## Crystals that contain niobium: computed density of states near the Fermi level, formation energy and volume per atom

Here are 18 crystals that contain niobium. For each one we give the density of states near the Fermi level, formation energy and volume per atom, calculated with r2SCAN+rVV10 in VASP.

```
crystal	DOS within 0.2 eV of the Fermi level (states/eV per atom)	formation energy (eV/atom)	volume per atom (Å³)
NbW3 (Ama2)	0.62	0.085	16.564
Nb4Te3 (R-3m)	0.93	0.069	21.209
TaNbMo (P3m1)	0.90	-0.086	17.072
NbMo3 (Fm-3m)	0.50	-0.095	16.084
Nb3Au (Cmmm)	0.71	-0.112	17.809
TaNbSi2 (P4/mmm)	0.58	-0.145	16.821
TiNbAl2 (Heusler)	0.85	-0.195	16.268
NbPt (CsCl type)	1.44	-0.307	16.795
NbWSi4 (P4/mmm)	0.22	-0.390	13.949
TiNbAl2 (P4/mmm)	0.59	-0.404	16.278
NbIn3P2Cl2 (Fmm2)	0.10	-0.457	24.478
NbMo2Si6 (C222)	0.26	-0.482	13.651
TaNb2MoC2 (P3m1)	0.34	-0.510	13.637
NbAlOs2 (Heusler)	0.06	-0.545	14.893
NbMoTeSe3 (P3m1)	0.53	-0.707	22.730
NbPtSe2S2 (P3m1)	0.40	-0.754	20.878
TaNbP2 (Pmm2)	0.16	-1.071	15.812
Zr2TaNbN4 (Pmm2)	0.31	-1.666	11.310
```

Of all crystals here, NbW3 has the highest formation energy: 0.085 eV/atom. Zr2TaNbN4 has the lowest formation energy: -1.666 eV/atom. Compare the density of states near the Fermi level with the formation energy. On the whole, a higher density of states near the Fermi level comes with a higher formation energy. The tendency does not always hold. For NbMoTeSe3 the density of states near the Fermi level is 0.53 states/eV per atom, for NbWSi4 it is 0.22 states/eV per atom. The formation energy of NbMoTeSe3 is -0.707 eV/atom, which is lower than the -0.390 eV/atom of NbWSi4.

A calculated crystal is not always a real one. Calculations of this kind do not show whether all of these can be made, and some exist only on paper.